This table holds calculated values of the c-axis Drude plasma energy, basal-plane phonon-limited resistivity at 300 K, electron mean free path at 300 K and density of states near the Fermi level for 14 crystals of space group P-3m1. All calculations used r2SCAN and were run in the unnamed plane-wave code.

```
crystal   c-axis Drude plasma energy (eV)  basal-plane phonon-limited resistivity at 300 K (μΩ cm)  electron mean free path at 300 K (nm)  DOS within 0.2 eV of the Fermi level (states/eV per atom)
La3Sb2S                               2.2                                                    41.60                                    7.0                                                       0.36
TiAg                                  2.7                                                   116.31                                    2.0                                                       0.78
Y3Mg2In                               2.7                                                    44.54                                    5.0                                                       0.81
Y3Mg2Zn                               3.5                                                    51.07                                    2.9                                                       1.03
HfTi2C3                               3.8                                                    13.86                                   20.8                                                       0.13
Hf3C2N                                4.3                                                     8.77                                   16.3                                                       0.15
Al3Ni2                                4.5                                                     4.45                                   31.2                                                       0.24
HfNb2C3                               4.8                                                    27.61                                    4.5                                                       0.28
VMoC2                                 4.8                                                    46.17                                    1.8                                                       0.76
ZrNb2C3                               5.1                                                    28.96                                    4.3                                                       0.29
Zr2CN                                 5.6                                                    40.21                                    5.3                                                       0.30
TiNb2C3                               6.3                                                    23.36                                    4.3                                                       0.31
Al3Ni2Rh                              6.4                                                    10.86                                   12.2                                                       0.54
In3Au2                                7.3                                                    14.63                                    7.2                                                       0.36
```

The density of states near the Fermi level and the basal-plane phonon-limited resistivity at 300 K broadly follow each other in this table: where one is higher, the other is mostly higher. An example that does not fit is Al3Ni2Rh, whose density of states near the Fermi level (0.54 states/eV per atom) is higher than that of ZrNb2C3 (0.29 states/eV per atom), although its basal-plane phonon-limited resistivity at 300 K (10.86 μΩ cm) is lower than that of ZrNb2C3 (28.96 μΩ cm). Comparing In3Au2 with Zr2CN gives another case of this kind. The density of states near the Fermi level is higher for In3Au2, 0.36 states/eV per atom against 0.30 states/eV per atom for Zr2CN, but the basal-plane phonon-limited resistivity at 300 K of In3Au2, at 14.63 μΩ cm, is lower than the 40.21 μΩ cm found for Zr2CN. Of all entries, Y3Mg2Zn has the highest density of states near the Fermi level (1.03 states/eV per atom), while HfTi2C3 has the lowest (0.13 states/eV per atom). If we take only the 3 crystals that contain hafnium, the mean density of states near the Fermi level is 0.19 states/eV per atom, compared with 0.53 states/eV per atom for the remaining ones. For TiNb2C3 0.31 states/eV per atom, ZrNb2C3 0.29 states/eV per atom, HfNb2C3 0.28 states/eV per atom, where one element moves down a group, the density of states near the Fermi level falls at every step.